The bulk moduli in this table come from PBEsol calculations in the unnamed code and cover 7 crystals of space group R3m. The mean atomic mass is not a calculated result. It follows from the formula.

\begin{tabular}{lrr}
\hline
crystal & mean atomic mass (u) & bulk modulus (GPa) \\
\hline
ScAlMgO4 & 22.89 & 173 \\
CoO & 37.47 & 146 \\
InGaZnO4 & 44.85 & 172 \\
InGaAs2 & 83.60 & 61 \\
GeTe & 100.11 & 44 \\
GeSb2Te4 & 118.08 & 40 \\
Bi2Te2S & 141.04 & 32 \\
\hline
\end{tabular}

Crystals with a higher mean atomic mass mostly have a lower bulk modulus, though not in every case. One case against the trend: for InGaZnO4 the mean atomic mass is 44.85 u and the bulk modulus is 172 GPa, for CoO the mean atomic mass is 37.47 u and the bulk modulus is 146 GPa. The higher mean atomic mass here comes with the higher bulk modulus. For the crystals that contain oxygen, 3 in all, the bulk modulus averages 164 GPa. For the remaining ones it averages 44 GPa.